Crystals of space group P2/m: band gaps

Calculations with G0W0@PBEsol in VASP provide the band gaps of 6 crystals of space group P2/m, which are given in the table below. The geometries entering these calculations come from an earlier relaxation with PBE. Of the quantities listed, only the mean atomic mass is obtained from the formula rather than from the calculations.

```
crystal    band gap (eV)  mean atomic mass (u)
Si2GeSnO8            4.2                    31
YScAlInN4            2.5                    41
YAlGa2N4             1.7                    39
YScAlGaN4            1.4                    36
YSc2AlN4             1.1                    33
Y2ScAlN4             1.0                    38
```

Knowing the mean atomic mass of a crystal in this table does not allow a reliable estimate of its band gap.